**Computed density, formation energy and lattice parameter a, crystals of space group P3m1 that contain arsenic**

Calculations with rVV10 in the unnamed code gave the density, formation energy and lattice parameter a shown below for 12 crystals of space group P3m1 that contain arsenic. No calculation is needed for the mean atomic mass, which follows from the formula.

| crystal | density (g/cm³) | formation energy (eV/atom) | a (Å) | mean atomic mass (u) |
|---|---|---|---|---|
| Bi5AsTe3Se3 | 7.5 | -0.26 | 4.35 | 145 |
| Ga3Sb2As3N4 | 5.6 | 0.08 | 3.22 | 61 |
| AsTeI | 5.5 | -0.31 | 4.13 | 110 |
| SnAsBr | 5.2 | -0.32 | 4.13 | 91 |
| Mn2AsBr | 4.7 | -0.10 | 4.00 | 66 |
| AlGaSbAs | 4.5 | -0.22 | 4.25 | 73 |
| AlBAs2 | 4.3 | 0.24 | 3.60 | 47 |
| AlB2As3 | 4.2 | 0.29 | 3.41 | 46 |
| Al5InAsN5 | 4.1 | -0.90 | 3.28 | 33 |
| Al5GaAsN5 | 3.7 | -1.04 | 3.12 | 29 |
| AlB5As2N4 | 3.5 | 0.10 | 2.73 | 24 |
| Al5BAsN5 | 3.3 | -0.96 | 3.01 | 24 |

Of all entries, Bi5AsTe3Se3 has the highest density (7.5 g/cm³). The lowest belongs to Al5BAsN5 (3.3 g/cm³). Crystals with a higher density mostly have a higher mean atomic mass as well. The tendency does not hold for Ga3Sb2As3N4 and SnAsBr. Although Ga3Sb2As3N4 has the higher density, 5.6 g/cm³ against 5.2 g/cm³, its mean atomic mass of 61 u is lower than the 91 u of SnAsBr. The heavier atoms of SnAsBr would raise its density. Its volume per atom of 29.3 Å³, against 18.2 Å³ for Ga3Sb2As3N4, lowers it by more. Density being mean atomic mass divided by volume per atom, SnAsBr ends up the less dense crystal. With a density of 5.6 g/cm³ for Ga3Sb2As3N4 and 5.5 g/cm³ for AsTeI, the two are almost equal in density. Their mean atomic mass, at 61 u and 110 u, is not. Averaged over the 7 crystals that contain aluminium, the density is 3.9 g/cm³. Over the remaining crystals it is 5.7 g/cm³.